Computed maximum atomic spin moments of crystals that contain iridium

The maximum atomic spin moments of 9 crystals that contain iridium were determined by PBEsol calculations in CP2K 2026.2 and are presented below. The mean atomic mass listed in the table is derived from the composition rather than from the calculations.

```
crystal             max. spin moment of an atom (μB)  mean atomic mass (u)
CeIr3B (Pm-3m)                                   0.0                 145.5
FeIr3Sn4 (R3)                                    1.9                 138.4
MnIr (P4/mmm)                                    2.4                 123.6
MnFeNi3Ir3 (P-4m2)                               2.9                 107.9
CdCoIrSi (P4mm)                                  0.4                  97.9
Co6Ir (R-3)                                      1.6                  78.0
Ba2CaIrO6 (Fm-3m)                                1.3                  60.3
Sr3ZrIrO7 (I4mm)                                 0.3                  54.9
Na2IrO3 (C2/m)                                   0.6                  47.7
```

Of all entries, MnFeNi3Ir3 shows the largest maximum atomic spin moment, 2.9 μB, whereas the maximum atomic spin moment of CeIr3B, 0.0 μB, is the smallest. The present results reveal no clear association between mean atomic mass and maximum atomic spin moment.